### Minimum direct gaps in a set of crystals that contain copper

Below are 13 crystals that contain copper. Their minimum direct gaps come from HSE06 calculations carried out in the unnamed plane-wave code. Each crystal structure had been relaxed with PBEsol beforehand. The mean atomic mass needs no calculation beyond the formula itself.

| crystal | minimum direct gap (eV) | mean atomic mass (u) |
|---|---|---|
| InCuSe2 (I-42d) | 0.74 | 84 |
| ZnCu2O4 (I4_1/amd) | 2.35 | 37 |
| Cu2HgSnS4 (I-4) | 0.62 | 72 |
| LiCuS (half-Heusler) | 2.40 | 34 |
| AlCuO2 (P6_3/mmc) | 4.02 | 31 |
| KNa2CuO2 (I4mm) | 3.71 | 30 |
| YCu3Se3 (R-3) | 2.19 | 74 |
| ZnCu2GeSe4 (I-42m) | 0.79 | 73 |
| Cs2NaCuO2 (C2/m) | 2.48 | 64 |
| CsCuH2O2 (C2) | 4.53 | 38 |
| AlInCu2O4 (C2/m) | 2.64 | 42 |
| CuCl (zinc blende) | 2.46 | 49 |
| MgCu2SnS4 (I-4) | 1.44 | 50 |

Among these crystals, Cu2HgSnS4 has the smallest minimum direct gap, 0.62 eV, while that of CsCuH2O2 is largest, 4.53 eV. Crystals with a higher mean atomic mass mostly have a smaller minimum direct gap.

For Cs2NaCuO2 and ZnCu2O4, the mean atomic mass is 64 u and 37 u, and the minimum direct gap is 2.48 eV and 2.35 eV. Here the crystal with the higher mean atomic mass has the larger minimum direct gap, against the tendency. Of the crystals listed, 6 contain oxygen. Their mean minimum direct gap is 3.29 eV, compared with 1.52 eV for the others.